### Crystals of space group P3m1 that contain tellurium and their elastic constant C11 and volume per atom

Here are 10 crystals of space group P3m1 that contain tellurium. The columns show elastic constant C11 and volume per atom. These are calculated values. The method is PET-MAD-S 1.6, and the program is UPET 0.3.1. The mean atomic mass comes straight from the chemical formula. It is not part of the calculations.

| crystal | mean atomic mass (u) | C11 (GPa) | volume per atom (Å³) |
|---|---|---|---|
| Zn4Te2SeS | 78 | 92.63 | 24.8 |
| Mg4TeS3 | 40 | 77.43 | 25.1 |
| Zn5HgTe5S | 100 | 76.34 | 28.1 |
| Cd4TeSeS2 | 90 | 72.84 | 28.5 |
| Hg6TeSe2S3 | 132 | 65.96 | 28.8 |
| Zn3CdTe4 | 102 | 72.76 | 30.1 |
| Cd4Te2SeS | 102 | 65.15 | 30.9 |
| Mg2Zn3HgTe6 | 101 | 67.34 | 31.3 |
| Hg4Te2SeS | 146 | 57.27 | 31.7 |
| Cd2HgTe2Se | 127 | 60.72 | 33.3 |

Compare the volume per atom with the elastic constant C11. Crystals with a larger volume per atom mostly have a lower elastic constant C11. This is a tendency, not a rule. Not every pair fits. Zn3CdTe4 has the larger volume per atom, 30.1 Å³ compared with 28.8 Å³ for Hg6TeSe2S3. Its elastic constant C11, 72.76 GPa, is higher than the 65.96 GPa of Hg6TeSe2S3. Group the crystals by whether they contain zinc. The 4 that do average 77.27 GPa in elastic constant C11. The others average 66.56 GPa.